Crystals that contain antimony: longitudinal speed of sound and shear modulus

We calculated the longitudinal speed of sound and shear modulus of 9 crystals that contain antimony. The method was LDA, and the program was GPAW. The column for mean atomic mass needs no calculation. The formula of each crystal determines it.

| crystal | structure | mean atomic mass (u) | longitudinal speed of sound (km/s) | shear modulus (GPa) |
|---|---|---|---|---|
| CaZnSbF | P4/nmm | 61.55 | 3.8 | 12.20 |
| In2SbP | P-4m2 | 95.59 | 4.1 | 26.55 |
| Li9BiSb2 | Immm | 42.91 | 4.2 | 28.21 |
| ScSb | rock salt | 83.36 | 4.7 | 40.73 |
| Al2SbAs | P3m1 | 62.66 | 5.1 | 33.41 |
| ScNiSb | half-Heusler | 75.14 | 5.7 | 78.26 |
| Al4SbAs2P | P-42m | 51.31 | 5.8 | 39.08 |
| GaB2SbAs2 | P3m1 | 60.49 | 5.9 | 73.46 |
| Al3SbP2 | P3m1 | 44.11 | 6.3 | 39.82 |

The shear modulus of ScNiSb is the highest in this set, at 78.26 GPa. At the other end, CaZnSbF has a shear modulus of 12.20 GPa. The longitudinal speed of sound generally increases with the shear modulus. This holds for most, though not necessarily all, of the crystals. An example against the trend is ScNiSb. Its shear modulus of 78.26 GPa exceeds the 39.82 GPa of Al3SbP2. Its longitudinal speed of sound of 5.7 km/s is nonetheless lower than that of Al3SbP2, which is 6.3 km/s.